This entry recorded the density, band gap, formation energy and lattice parameter a of 10 crystals of space group Imm2 that contain nitrogen. All values were calculated at the PBEsol level with CP2K. The band gaps from PBEsol were likely to be smaller than measured ones, which is usual for this method.

```
crystal   density (g/cm³)  band gap (eV)  formation energy (eV/atom)  a (Å)
TaVN2              11.254            0.0                       -1.45   2.85
TaCrN2             11.588            0.0                       -1.09   2.86
TaWN2              15.824            0.0                       -0.95   2.89
Al2B3PN4            3.261            0.7                       -0.89   2.90
TaMoN2             12.266            0.0                       -1.04   2.91
Ga2B3PN4            4.692            0.9                       -0.52   2.92
In2B3PN4            5.515            0.0                       -0.11   3.01
Al2InN3             4.819            1.7                       -0.98   3.23
Ga2InN3             6.382            0.6                       -0.39   3.30
NaNO2               2.121            2.4                       -0.95   3.59
```

The table showed a tendency for crystals of higher density to have a smaller band gap. The tendency did not hold for Al2InN3 and Al2B3PN4. With a higher density (4.819 g/cm³ against 3.261 g/cm³), Al2InN3 nevertheless had the larger band gap of the two (1.7 eV against 0.7 eV).